**Crystals of space group Pm compared by formation energies**

Listed below are 12 crystals of space group Pm together with their formation energies, as calculated in GPAW at the PBEsol level. Bear in mind that the mean atomic mass is a property of the formula alone and not an output of the calculations.

```
crystal,formation energy (eV/atom),mean atomic mass (u)
TiNb2PdSi4,-0.5383,56.6
Pb8TeSe3S4,-0.5111,134.4
Ni3PdPt2Si2,-0.5058,91.1
Ni6Pd2SiGe7,-0.4211,68.8
Ni3PdGe4,-0.3975,71.6
HfSiC2,-0.2820,57.6
Al2Cd3HgPd2,-0.2610,100.6
AlGa4In3As8,-0.2560,78.1
Ge4BiSb3Se10,-0.2211,91.9
Al2InBSb2AsP,0.0167,66.1
SiSn,0.1531,73.4
CoRu,0.1689,80.0
```

Of the crystals listed, CoRu has the highest formation energy (0.1689 eV/atom) and TiNb2PdSi4 the lowest (-0.5383 eV/atom). Across the table, the formation energy does not follow the mean atomic mass in any clear way. Compare Ni3PdPt2Si2 and Ge4BiSb3Se10: their mean atomic masses are almost equal, at 91.1 u and 91.9 u, whereas their formation energies differ markedly, at -0.5058 eV/atom and -0.2211 eV/atom. The mean formation energy is -0.4247 eV/atom among the 5 crystals that contain palladium and -0.1331 eV/atom among those that do not.